### Data for crystals of space group P3m1 that contain nitrogen: formation energy and lattice parameter a

Listed below are 6 crystals of space group P3m1 that contain nitrogen with their formation energy and lattice parameter a. All values were computed with SCAN+rVV10 using VASP.

| crystal | formation energy (eV/atom) | a (Å) |
|---|---|---|
| MgHfN2 | -1.68 | 3.23 |
| HfZnN2 | -1.26 | 3.23 |
| HfCdN2 | -1.04 | 3.29 |
| Al2GaInN4 | -0.98 | 3.22 |
| HfCuN2 | -0.84 | 3.21 |
| AlGaIn4N6 | -0.40 | 3.39 |

The formation energy is highest for AlGaIn4N6 and lowest for MgHfN2, at -0.40 eV/atom and -1.68 eV/atom respectively. Sorting by formation energy does not bring the values of lattice parameter a into any recognizable order.